# Crystals that contain germanium, calculated formation energy and net spin moment per atom

Listed: formation energy and net spin moment per atom of 6 crystals that contain germanium. All values were calculated with PBE in GPAW 26.7.0. Calculations of this kind do not show whether all of these crystals can be made. Some of them exist only on paper.

| crystal | structure | formation energy (eV/atom) | net moment per atom (μB) |
|---|---|---|---|
| MnGe | P2_13 | -0.121 | 0.99 |
| VGeSnC | P-4m2 | 0.547 | 0.26 |
| Fe3W2MoGe2 | Pmmm | 0.147 | 0.81 |
| YMn6SiGe2Sn3 | P-6m2 | -0.235 | 0.92 |
| Mn3Ni3Ge2 | R-3m | -0.094 | 0.74 |
| FeMoGe2 | P2_1 | -0.067 | 0.46 |

The formation energy and the net spin moment per atom tend to move in opposite directions. Against the tendency, the net spin moment per atom of MnGe is larger than that of YMn6SiGe2Sn3 (0.99 μB against 0.92 μB), although MnGe has the higher formation energy (-0.121 eV/atom against -0.235 eV/atom).